Collected here are the density of states near the Fermi level and Fermi velocity of 10 crystals of two elements. None of the values is taken from experiment, since each was obtained in a vdW-DF-C09 calculation with SIESTA 5.4.2. As a preliminary step, the crystal structures had been relaxed with r2SCAN, and these structures were then used unchanged.

```
crystal  structure  DOS within 0.2 eV of the Fermi level (states/eV per atom)  mean Fermi velocity (×10⁵ m/s)
NiRu2    CdI2 type                                                      1.421                             3.6
NiIr2    CdI2 type                                                      1.348                             3.8
Fe2Ni    CdI2 type                                                      1.020                             2.9
Co2Ni    CdI2 type                                                      0.984                             3.2
Ti2Cu       I4/mmm                                                      0.589                             3.2
InBi     NiAs type                                                      0.583                             8.0
WN         WC type                                                      0.502                             7.2
NbPd3       I4/mmm                                                      0.488                             4.5
IrSi2     fluorite                                                      0.342                             8.2
CuAg          C2/m                                                      0.290                            10.2
```

At the upper end of the Fermi velocity values stands CuAg with 10.2 ×10⁵ m/s, and at the lower end stands Fe2Ni with 2.9 ×10⁵ m/s. The Fermi velocity and the density of states near the Fermi level broadly move in opposite directions, so that crystals whose Fermi velocity is higher usually have a lower density of states near the Fermi level. Not all crystals follow the trend, as NiIr2 and Ti2Cu show. The Fermi velocity is higher for NiIr2 (3.8 ×10⁵ m/s versus 3.2 ×10⁵ m/s), but the density of states near the Fermi level of NiIr2, 1.348 states/eV per atom, is higher than that of Ti2Cu, 0.589 states/eV per atom. Averaged over the 4 crystals that contain nickel, the Fermi velocity comes to 3.4 ×10⁵ m/s, compared with 6.9 ×10⁵ m/s for the others.